### Computed mean nearest-neighbour distance and maximum zone-centre phonon frequency without LO shift across a set of crystals that contain nickel

Using SevenNet, the mean nearest-neighbour distance and maximum zone-centre phonon frequency without LO shift of the 10 crystals that contain nickel collected in this table were computed with SevenNet-0.

\begin{tabular}{lrrr}
\hline
crystal & structure & mean nearest-neighbour distance (Å) & max. phonon at Γ, no LO shift (cm⁻¹) \\
\hline
NiSn & CsCl type & 2.766 & 94 \\
InCo2Ni & I4/mmm & 2.619 & 220 \\
CoNiPt & P3m1 & 2.516 & 260 \\
MnCoNiPd & Pmm2 & 2.482 & 225 \\
Ni2PtRuSi4 & Pm & 2.382 & 363 \\
Ni3RuSi4 & R3 & 2.376 & 340 \\
Ni4PtSi10 & R-3m & 2.341 & 358 \\
ZrNiO3 & R-3 & 2.063 & 617 \\
NiF2 & rutile & 2.026 & 458 \\
ThNi2H2 & P6/mmm & 1.913 & 777 \\
\hline
\end{tabular}

Crystals with a higher maximum zone-centre phonon frequency without LO shift tend to have a smaller mean nearest-neighbour distance. An exception is CoNiPt: its maximum zone-centre phonon frequency without LO shift (260 cm⁻¹) is higher than that of MnCoNiPd (225 cm⁻¹), yet its mean nearest-neighbour distance, 2.516 Å, is larger than that of MnCoNiPd (2.482 Å).